# Table of estimated Vickers hardness and cohesive energy for crystals with the zinc-blende structure

For 7 crystals with the zinc-blende structure, the estimated Vickers hardness and cohesive energy given here come from r2SCAN calculations run in VASP.

```
crystal  estimated Vickers hardness (GPa)  cohesive energy (eV/atom)
AlSb                                  4.9                        3.3
InP                                   5.3                        3.3
AlAs                                  6.8                        3.9
AlP                                   7.9                        4.2
AlN                                  20.3                        5.8
BAs                                  20.7                        4.6
BP                                   26.5                        5.3
```

Crystals with a higher cohesive energy mostly have a higher estimated Vickers hardness as well, though not without exception. Compare AlN with BAs: the cohesive energy is 5.8 eV/atom against 4.6 eV/atom, while the estimated Vickers hardness is 20.3 GPa against 20.7 GPa, so the estimated Vickers hardness of AlN is lower despite its higher cohesive energy.